Table of mean nearest-neighbour distance, elastic constant C13 and elastic constant C44 for crystals that contain zinc

Here we collect 13 crystals that contain zinc and list their mean nearest-neighbour distance, elastic constant C13 and elastic constant C44. All values were calculated with rigid-ion Morse, using LAMMPS. Calculations of this kind do not show whether all of these crystals can be made. Some of them exist only on paper.

| crystal | structure | mean nearest-neighbour distance (Å) | C13 (GPa) | C44 (GPa) |
|---|---|---|---|---|
| TiZn2SiO6 | P4/mmm | 1.970 | 137 | 133 |
| CaTi2ZnO6 | P4/mmm | 2.073 | 114 | 111 |
| ZrZn2GeO6 | R3 | 1.942 | 145 | 111 |
| Mg3ZnO4 | R-3m | 2.108 | 100 | 100 |
| Ca4ZnO5 | R-3m | 2.319 | 92 | 83 |
| ZnSnO3 | R32 | 2.021 | 98 | 74 |
| MgZnO2 | I-42d | 1.952 | 127 | 63 |
| Zn5NiO6 | P3m1 | 1.964 | 122 | 43 |
| MgZn5O6 | P3m1 | 1.965 | 117 | 42 |
| ZnCoO2 | P3m1 | 1.969 | 108 | 41 |
| CaZn5O6 | R3 | 1.981 | 103 | 41 |
| ZnO | P6_3mc | 1.962 | 110 | 36 |
| Mg3ZnO4 | P3m1 | 1.977 | 94 | 32 |

If we sort the table by mean nearest-neighbour distance, Ca4ZnO5 comes out on top with 2.319 Å and ZrZn2GeO6 at the bottom with 1.942 Å. Compare elastic constant C13 and mean nearest-neighbour distance and you find that the higher the elastic constant C13, the smaller the mean nearest-neighbour distance, in most but not all cases. The tendency does not hold everywhere. Take TiZn2SiO6 and ZnO: TiZn2SiO6 has the higher elastic constant C13, 137 GPa against 110 GPa, but its mean nearest-neighbour distance of 1.970 Å is larger than the 1.962 Å of ZnO. Another pair that goes against the trend is CaTi2ZnO6 and Mg3ZnO4 (P3m1). The elastic constant C13 of CaTi2ZnO6 is higher, 114 GPa versus 94 GPa, but its mean nearest-neighbour distance of 2.073 Å is larger than the 1.977 Å of Mg3ZnO4 (P3m1).